Calculated maximum atomic spin moment and maximum gap near the Fermi level of point defects in crystals that contain nitrogen

The table below lists the calculated maximum atomic spin moment and maximum gap near the Fermi level of 6 point defects in crystals that contain nitrogen, obtained with revPBE in GPAW. Before these calculations, all structures were relaxed with PBE.

| crystal | crystal structure | defect | max. spin moment of an atom (μB) | max. gap near the Fermi level (eV) |
|---|---|---|---|---|
| Al4GaInN6 | P3m1 | Hg-doped, cell of 36 atoms | 0.076 | 1.38 |
| MgSiN2 | Pna2_1 | 25% B | 0.095 | 3.77 |
| Si3N4 | P31c | S-doped, cell of 28 atoms | 0.131 | 3.37 |
| ScAlN2 | P3m1 | S-doped, cell of 36 atoms | 0.144 | 2.52 |
| AlN | wurtzite | H interstitial, cell of 37 atoms | 0.188 | 1.70 |
| Li4ZnH3N3 | Imm2 | 16.7% C | 0.213 | 1.75 |

Knowing the maximum gap near the Fermi level of a crystal here tells us little about its maximum atomic spin moment. The maximum atomic spin moment spans from 0.076 μB for Hg-doped Al4GaInN6 up to 0.213 μB for Li4ZnH3N3 with 16.7% C.